For each of 10 sheets that contain selenium, we calculated the minimum direct gap, ionisation energy and electron affinity with r2SCAN, using GPAW 26.7.0. The crystal structures used here had been relaxed beforehand with rev-vdW-DF2.

| crystal | form | minimum direct gap (eV) | ionisation energy (eV) | electron affinity (eV) |
|---|---|---|---|---|
| PtSe2 | single layer | 1.773 | 6.0 | 4.4 |
| GaSe | 2 layers | 1.973 | 5.8 | 3.8 |
| WSe2 | turned 180°, Se over a hollow | 1.729 | 5.3 | 3.6 |
| WMoTe2Se2 | single layer | 1.378 | 5.0 | 3.7 |
| Ge2SeS | single layer | 1.595 | 4.8 | 3.3 |
| Ge4Se3S | single layer | 1.441 | 4.7 | 3.3 |
| GeSe | 3 layers | 1.149 | 4.7 | 3.6 |
| Pb2TeSe | single layer | 1.181 | 4.5 | 3.4 |
| Ge2TeSe | single layer | 0.790 | 4.4 | 3.7 |
| WTeSe | 4 layers | 0.829 | 3.6 | 3.2 |

GaSe has the largest minimum direct gap in the set, at 1.973 eV, while the smallest minimum direct gap belongs to Ge2TeSe, at 0.790 eV. Where the minimum direct gap is larger, the ionisation energy is usually higher too.

The trend has exceptions. GaSe has a larger minimum direct gap than PtSe2 (1.973 eV against 1.773 eV), yet its ionisation energy, 5.8 eV, is lower than that of PtSe2, 6.0 eV. Averaged over the 4 crystals that contain tellurium, the minimum direct gap is 1.044 eV. For the remaining crystals the mean is 1.610 eV.